## Calculated transverse speed of sound, shear modulus, longitudinal speed of sound and mean nearest-neighbour distance of crystals of space group P2/c

For 12 crystals of space group P2/c, the table gives the transverse speed of sound, shear modulus, longitudinal speed of sound and mean nearest-neighbour distance as calculated with MACE-MPA-0 in MACE.

| crystal | transverse speed of sound (km/s) | shear modulus (GPa) | longitudinal speed of sound (km/s) | mean nearest-neighbour distance (Å) |
|---|---|---|---|---|
| ZnOsO4 | 2.4 | 43.24 | 4.727 | 1.912 |
| ZnTeO4 | 2.9 | 52.32 | 5.530 | 1.944 |
| TaGaO4 | 3.2 | 81.20 | 6.088 | 1.951 |
| ScNbO4 | 3.6 | 61.44 | 7.174 | 1.966 |
| TaInO4 | 2.9 | 65.05 | 5.619 | 1.982 |
| DyTaO4 | 2.7 | 63.35 | 4.992 | 1.991 |
| YNbO4 | 3.3 | 59.61 | 6.446 | 1.995 |
| LaNbO4 | 2.9 | 49.78 | 5.774 | 2.015 |
| LaTaO4 | 2.8 | 57.65 | 5.287 | 2.017 |
| CaMgZnN2 | 4.1 | 69.47 | 7.091 | 2.182 |
| Co8PdRu | 3.2 | 96.99 | 5.786 | 2.469 |
| Fe3NiPt | 2.0 | 42.80 | 4.523 | 2.519 |

A higher transverse speed of sound largely goes together with a higher longitudinal speed of sound, though not for every pair of crystals. Compared with ScNbO4, CaMgZnN2 has a higher transverse speed of sound (4.1 km/s against 3.6 km/s) but a lower longitudinal speed of sound (7.091 km/s against 7.174 km/s), contrary to the trend.

The highest transverse speed of sound belongs to CaMgZnN2, with 4.1 km/s. At the other end, the transverse speed of sound of Fe3NiPt is lowest, with 2.0 km/s. In the series ScNbO4 3.6 km/s, YNbO4 3.3 km/s, LaNbO4 2.9 km/s, where only one element moves down its group, the transverse speed of sound falls at every step.